The table below lists the minimum direct gap, mean nearest-neighbour distance and formation energy of 14 crystals of three elements, which I calculated with PBE in VASP. The mean atomic mass is taken from the formula, so it is not a calculated result like the rest of the table.

| crystal | minimum direct gap (eV) | mean nearest-neighbour distance (Å) | formation energy (eV/atom) | mean atomic mass (u) |
|---|---|---|---|---|
| GeSn5N8 (I-4) | 0.268 | 2.00 | 0.3100 | 55.59 |
| Cd2HgS3 (P6_3mc) | 0.374 | 2.58 | -0.4617 | 86.93 |
| Zr2TeO3 (Pmm2) | 0.672 | 2.17 | -2.5542 | 59.67 |
| Ga2In3P5 (I-4m2) | 0.720 | 2.49 | -0.2844 | 63.88 |
| Sc5In2N7 (C2/m) | 0.961 | 2.25 | -1.2500 | 39.46 |
| ZnPtSe2 (C2/m) | 0.971 | 2.44 | -0.3050 | 104.60 |
| LiBiTe2 (R-3m) | 1.093 | 3.08 | -0.5249 | 117.78 |
| Y2Mg3Bi4 (P-43m) | 1.236 | 3.01 | -0.3481 | 120.74 |
| Y2CdS4 (I-42d) | 1.810 | 2.63 | -1.6287 | 59.78 |
| Rb2Hf2O5 (P4/mmm) | 1.947 | 2.24 | -2.7666 | 67.55 |
| NaGaO2 (Pna2_1) | 2.838 | 1.98 | -1.8710 | 31.18 |
| TiSi3O8 (C222) | 3.191 | 1.80 | -2.6454 | 21.68 |
| Li4AgCl5 (R-3m) | 3.346 | 2.61 | -1.5524 | 31.29 |
| CaMgF4 (P4/mmm) | 6.238 | 2.25 | -3.6134 | 23.40 |

At one end of the range in mean nearest-neighbour distance stands LiBiTe2 with 3.08 Å, at the other TiSi3O8 with 1.80 Å. On the whole, crystals with a larger mean nearest-neighbour distance also have a higher mean atomic mass, though the rule is not strict.

Compare Li4AgCl5 and Rb2Hf2O5. The mean nearest-neighbour distance is 2.61 Å for Li4AgCl5 and 2.24 Å for Rb2Hf2O5, the mean atomic mass 31.29 u and 67.55 u. Here the crystal with the larger mean nearest-neighbour distance has the lower mean atomic mass, contrary to the trend. For Rb2Hf2O5 and CaMgF4 the mean nearest-neighbour distance is nearly the same, 2.24 Å and 2.25 Å, whereas the mean atomic mass is clearly different, 67.55 u and 23.40 u.